Crystals of space group R-3m: formation energy, density and mean nearest-neighbour distance

The table lists the formation energy, density and mean nearest-neighbour distance of 10 crystals of space group R-3m, calculated with PBE in VASP. Unlike the other columns, the mean atomic mass follows directly from the formula.

<table>
<tr><th>crystal</th><th>formation energy (eV/atom)</th><th>density (g/cm³)</th><th>mean atomic mass (u)</th><th>mean nearest-neighbour distance (Å)</th></tr>
<tr><td>CoPtRu2Si8</td><td>−0.361</td><td>6.3</td><td>56.7</td><td>2.39</td></tr>
<tr><td>ZrWN2</td><td>−0.794</td><td>11.3</td><td>75.8</td><td>2.22</td></tr>
<tr><td>ZrV4N5</td><td>−1.088</td><td>6.4</td><td>36.5</td><td>2.09</td></tr>
<tr><td>Y4AlN5</td><td>−1.499</td><td>5.6</td><td>45.3</td><td>2.36</td></tr>
<tr><td>ZnSnO2</td><td>−0.958</td><td>6.8</td><td>54.0</td><td>2.30</td></tr>
<tr><td>Y2C</td><td>−0.353</td><td>4.6</td><td>63.3</td><td>2.48</td></tr>
<tr><td>CoPdIr2Si8</td><td>−0.415</td><td>7.1</td><td>64.5</td><td>2.40</td></tr>
<tr><td>Al4CoCu</td><td>−0.258</td><td>4.1</td><td>38.4</td><td>2.44</td></tr>
<tr><td>CoRh</td><td>0.073</td><td>10.5</td><td>80.9</td><td>2.61</td></tr>
<tr><td>Sn2TeS</td><td>−0.333</td><td>5.8</td><td>99.3</td><td>3.01</td></tr>
</table>

Sn2TeS has the largest mean nearest-neighbour distance in the table (3.01 Å), and ZrV4N5 has the smallest (2.09 Å). Where the formation energy is higher, the mean nearest-neighbour distance is mostly larger as well. One exception: ZrWN2 has a higher formation energy than Y4AlN5 (−0.794 eV/atom against −1.499 eV/atom), while its mean nearest-neighbour distance is smaller (2.22 Å against 2.36 Å).

PBE usually gives volumes slightly larger than measured, and so densities slightly too low.